The table below lists 10 point defects in crystals that contain tin with their change in volume per atom and distance to the site's neighbours. All values were calculated with SevenNet-l3i5+D3(BJ) in SevenNet.

| crystal | crystal structure | defect | change in volume (%) | mean distance to neighbours (Å) |
|---|---|---|---|---|
| Sn3SeS5 | P3m1 | 20% Cl | 3.008 | 2.810 |
| Sn2Se3S | P3m1 | P-doped, cell of 24 atoms | −1.574 | 2.591 |
| HfSnSeS3 | P3m1 | Nb-doped, cell of 24 atoms | −1.774 | 2.566 |
| HfSnS4 | P-3m1 | P-doped, cell of 24 atoms | −0.264 | 2.543 |
| Sn3Se4S2 | P-3m1 | 25% P | −1.726 | 2.501 |
| PtSnS4 | P2/m | Nb-doped, cell of 24 atoms | −1.430 | 2.473 |
| ZnSn7O8 | Pmm2 | 12.5% N | −0.930 | 2.209 |
| Sn2SeS3 | P3m1 | N-doped, cell of 36 atoms | −2.600 | 2.159 |
| Sr2HfSnO6 | I4/m | Sb-doped, cell of 40 atoms | 0.100 | 2.030 |
| Si5SnC6 | P3m1 | 16.7% N | −1.111 | 1.925 |

In this table, the change in volume per atom and the distance to the site's neighbours show no clear relation. Averaged over the 7 crystals that contain sulfur, the distance to the site's neighbours is 2.520 Å. For the remaining crystals the mean is 2.055 Å.